Calculations with PBE in VASP were carried out for 10 films that contain strontium. The table gives the resulting mean nearest-neighbour distance, surface energy, band gap and density of states near the Fermi level.

| crystal | crystal structure | film | mean nearest-neighbour distance (Å) | surface energy (J/m²) | band gap (eV) | DOS within 0.2 eV of the Fermi level (states/eV per atom) |
|---|---|---|---|---|---|---|
| SrCu2Sb2(100) | P4/nmm | 9.2 Å | 2.7563 | 0.58 | 0.00 | 0.4 |
| SrAg2(110) | Imma | 10.3 Å | 2.9653 | 0.69 | 0.00 | 0.5 |
| SrCoNiAs2(100) | I-4m2 | 6.0 Å | 2.4640 | 0.88 | 0.00 | 0.5 |
| SrCo2As2(101) | I4/mmm | 7.4 Å | 2.4544 | 0.89 | 0.00 | 0.6 |
| SrCu2O3(100) | Cmmm | 6.0 Å | 2.0290 | 0.79 | 0.00 | 0.7 |
| SrAlCdSi2(11-20) | P3m1 | 8.6 Å | 2.6730 | 0.72 | 0.00 | 0.7 |
| Sr2CuO3(010) | Immm | 4.0 Å | 2.0908 | 0.88 | 0.00 | 0.7 |
| SrCuO2(001) | Cmcm | 6.0 Å | 2.0479 | 0.88 | 0.00 | 0.7 |
| SrMg2(10-10) | P6_3/mmc | 5.6 Å | 3.2715 | 0.54 | 0.00 | 0.9 |
| SrMg(110) | CsCl type | 8.9 Å | 3.5593 | 0.50 | 0.00 | 1.2 |

Crystals with a higher surface energy tend to have a smaller mean nearest-neighbour distance. The tendency does not hold for SrCo2As2(101) and SrCu2O3(100). Although the surface energy of SrCo2As2(101) is higher (0.89 J/m², compared with 0.79 J/m²), its mean nearest-neighbour distance of 2.4544 Å is larger than the 2.0290 Å of SrCu2O3(100). Of the crystals in the table, 3 contain oxygen. Their mean surface energy is 0.85 J/m², while that of the other crystals is 0.69 J/m².